# Mean nearest-neighbour distance, work function and surface energy of films that contain aluminium: calculated values

Using GPAW with PBE, I calculated the mean nearest-neighbour distance, work function and surface energy of 11 films that contain aluminium, and these are the values.

| crystal | crystal structure | film | mean nearest-neighbour distance (Å) | work function (eV) | surface energy (J/m²) |
|---|---|---|---|---|---|
| AlGaCo2(110) | P4/mmm | 10.1 Å | 2.453 | 4.9 | 1.8 |
| AlFeCo2(110) | P4/mmm | 8.1 Å | 2.419 | 4.8 | 2.2 |
| Al2CoNi(110) | Pmm2 | 8.7 Å | 2.424 | 4.5 | 1.3 |
| AlPt(001) | P2_13 | 9.8 Å | 2.565 | 4.5 | 1.4 |
| TiAl4(100) | C2/m | 10.8 Å | 2.728 | 4.4 | 1.3 |
| ZrAl3(100) | I4/mmm | 8.0 Å | 2.836 | 4.2 | 1.7 |
| Al3Pt2(0001) | P-3m1 | 10.5 Å | 2.561 | 4.1 | 1.4 |
| ZnAl(11-20) | R-3m | 8.6 Å | 2.690 | 4.0 | 0.8 |
| TiNbAlC(11-20) | P-6m2 | 6.2 Å | 2.232 | 3.4 | 2.5 |
| Al3Ru2(001) | I4/mmm | 21.5 Å | 2.549 | 3.3 | 1.3 |
| Cs3NbAl2C3(10-10) | P-62m | 5.4 Å | 2.388 | 1.8 | 0.4 |

The largest mean nearest-neighbour distance I found is that of ZrAl3(100) (2.836 Å). The smallest mean nearest-neighbour distance is that of TiNbAlC(11-20) (2.232 Å). In this table I see no clear relation between the surface energy and the mean nearest-neighbour distance.